For 8 crystals of space group I4/mmm, the densities of states near the Fermi level given here come from PBE calculations run in GPAW 26.7.0. The mean atomic mass is not a calculated result but follows from the formula.

```
crystal   mean atomic mass (u)  DOS within 0.2 eV of the Fermi level (states/eV per atom)
PdIr2                    163.6                                                      1.325
LuNi2Ge2                  87.5                                                      0.645
LaCo2As2                  81.3                                                      0.607
YAg2P2                    73.3                                                      0.407
SrAg2Si2                  71.9                                                      0.298
Ni                        58.7                                                      1.379
ZrFe2Si2                  51.8                                                      0.832
Li2YB2C                   22.7                                                      0.325
```

Among these crystals, the highest density of states near the Fermi level belongs to Ni and the lowest density of states near the Fermi level to SrAg2Si2. Sorting by mean atomic mass does not bring the densities of states near the Fermi level into any clear order.